Computed band gaps for crystals that contain hydrogen

Here are the calculated band gaps of 9 crystals that contain hydrogen. Method: r2SCAN, run in VASP 6.6.1. All crystal structures had been relaxed with LDA before these calculations. The mean atomic mass was not computed. It is taken from each formula.

\begin{tabular}{lrrr}
\hline
crystal & structure & mean atomic mass (u) & band gap (eV) \\
\hline
HfPbH6 & C2/m & 49.0 & 0.000 \\
LaYH6O6 & P-6 & 23.6 & 4.588 \\
BaHfH6 & C2/m & 40.2 & 0.422 \\
CaHfH6 & C2/m & 28.1 & 0.177 \\
Na2TeH2O & Pm & 31.9 & 1.529 \\
LaH3O3 & P6\_3/m & 27.1 & 4.543 \\
YH3O3 & P6\_3/m & 20.0 & 4.669 \\
Na2H2SeO & Pm & 23.8 & 2.965 \\
Na2H2SO & Pm & 16.0 & 3.771 \\
\hline
\end{tabular}

A larger band gap tends to go with a lower mean atomic mass. LaYH6O6 and Na2H2SO break the trend. With 4.588 eV, the band gap of LaYH6O6 is larger than the 3.771 eV of Na2H2SO. The mean atomic mass of LaYH6O6 is higher, though: 23.6 u against 16.0 u. The mean band gap is 3.677 eV for the 6 crystals that contain oxygen and 0.200 eV for the rest.